Films that contain nitrogen compared by ionisation energy, electron affinity and minimum direct gap

For 10 films that contain nitrogen, the ionisation energy, electron affinity and minimum direct gap were calculated with VASP at the LDA level and are given in the table. The geometries were taken from earlier relaxations with PBE.

| crystal | crystal structure | film | ionisation energy (eV) | electron affinity (eV) | minimum direct gap (eV) |
|---|---|---|---|---|---|
| SrMg2N2(11-20) | P-3m1 | 3.6 Å | 3.4 | 2.908 | 0.5 |
| Sc3InN4(11-20) | R-3m | 8.1 Å | 4.1 | 3.605 | 0.5 |
| Ca3BN3(110) | P4/mmm | 5.1 Å | 3.2 | 2.369 | 0.9 |
| Y2ScInN4(100) | I-4m2 | 7.2 Å | 4.0 | 3.019 | 1.0 |
| Ge2N2O(010) | Cmc2_1 | 11.7 Å | 6.9 | 5.248 | 1.7 |
| GaAlN2(11-20) | P3m1 | 7.9 Å | 6.0 | 4.013 | 2.0 |
| Si3N4(0001) | P6_3/m | 5.9 Å | 6.4 | 4.234 | 2.2 |
| MgSiN2(100) | Pna2_1 | 13.3 Å | 5.1 | 2.891 | 2.3 |
| AlB2N3(100) | Imm2 | 5.5 Å | 6.0 | 3.508 | 2.8 |
| AlN(0001) | P6_3/mmc | 14.6 Å | 5.5 | 2.290 | 3.3 |

The ionisation energy is highest for Ge2N2O(010) (6.9 eV) and lowest for Ca3BN3(110) (3.2 eV). There is a tendency for the ionisation energy to be higher in crystals whose electron affinity is larger. SrMg2N2(11-20) has a larger electron affinity than AlN(0001) (2.908 eV against 2.290 eV), but its ionisation energy is lower (3.4 eV against 5.5 eV).